## Crystals that contain tantalum: Young's modulus and density

Using UPET, the Young's modulus and density were calculated at the PET-OMAD-S level for 9 crystals that contain tantalum, and the values are summarised in the following table.

```
crystal            Young's modulus (GPa)  density (g/cm³)
TaMo (Cmmm)                          168            14.05
TaW3CN3 (Cm)                         161            13.41
Ta3NbP4 (C2)                         268            10.19
TiTaNb2 (Pmmm)                        57            10.00
TaNb3As2N2 (Cm)                      328             9.59
TaGaC2 (P6_3mc)                      159             8.53
YTaB4 (Pmmm)                         436             8.51
TaVSi2Ge2 (Cm)                       263             8.38
Li2ScTaSe4 (P2/m)                     87             6.18
```

At 14.05 g/cm³, the density of TaMo is the highest in the set. The lowest value, 6.18 g/cm³, belongs to Li2ScTaSe4. No clear relationship between the Young's modulus and the density is apparent in this table.